MACE 0.3.16 calculations at the MACE-MPA-0+D3(BJ) level gave the Poisson's ratio, lattice parameter c and elastic constant C13 of 6 crystals of space group P-6m2 that contain tellurium shown in the table.

```
crystal   Poisson's ratio   c (Å)  C13 (GPa)
GaInTeSe             0.28  17.068         14
AlInTe2              0.28  17.427         13
Al2TeSe              0.27  16.432         15
WMoTe4               0.25  13.834         13
MoTeSe               0.27  13.409         19
WMoTe2S2             0.21  13.236          8
```

Averaged over the 3 crystals that contain molybdenum, the Poisson's ratio is 0.24, compared with 0.28 for the remaining crystals. For most crystals in the table, a higher Poisson's ratio corresponds to a larger lattice parameter c. One exception is MoTeSe. Its Poisson's ratio is higher than that of WMoTe4 (0.27 against 0.25), but its lattice parameter c, 13.409 Å, is smaller than that of WMoTe4, 13.834 Å.